# Formation energy and mean nearest-neighbour distance computed for crystals of space group Amm2 that contain sulfur

For 15 crystals of space group Amm2 that contain sulfur, the formation energy and mean nearest-neighbour distance were calculated with PET-MAD-S 1.6 in UPET 0.3.1 and are given in the table. Values of the mean atomic mass derive from the formula rather than from the calculations.

| crystal | mean atomic mass (u) | formation energy (eV/atom) | mean nearest-neighbour distance (Å) |
|---|---|---|---|
| Ga4Au4TeSe6S | 106.27 | -0.212 | 2.414 |
| Cu3SbS4 | 55.08 | -0.260 | 2.304 |
| CdHg3SeS3 | 111.17 | -0.369 | 2.571 |
| GaCuTeS | 73.23 | -0.424 | 2.375 |
| Ga4In4TeSe6S | 85.73 | -0.569 | 2.592 |
| MgHg3S4 | 94.29 | -0.581 | 2.514 |
| Ga4Tl4TeSe6S | 108.12 | -0.669 | 2.621 |
| ZrZn2Cu4GeS8 | 50.33 | -0.782 | 2.296 |
| MgCd2HgS4 | 72.24 | -0.886 | 2.504 |
| Zn3CdSeS3 | 60.46 | -0.900 | 2.390 |
| CsNa2S3 | 45.84 | -0.996 | 2.580 |
| Na5LiS6 | 26.19 | -1.020 | 2.473 |
| KNa2S3 | 30.21 | -1.056 | 2.541 |
| LiGaS2 | 35.20 | -1.108 | 2.335 |
| Mg3CdSeS3 | 45.06 | -1.418 | 2.485 |

A tendency is seen for the mean atomic mass to be higher in crystals whose formation energy is higher. Cu3SbS4 does not follow this tendency. Compared with Ga4Tl4TeSe6S, it has the higher formation energy (-0.260 eV/atom against -0.669 eV/atom), but the lower mean atomic mass (55.08 u against 108.12 u). Ga4Au4TeSe6S has the highest formation energy of the table, -0.212 eV/atom, and Mg3CdSeS3 the lowest, -1.418 eV/atom. Crystals that contain tellurium, 4 in number, have a mean formation energy of -0.468 eV/atom. For the others the mean is -0.852 eV/atom.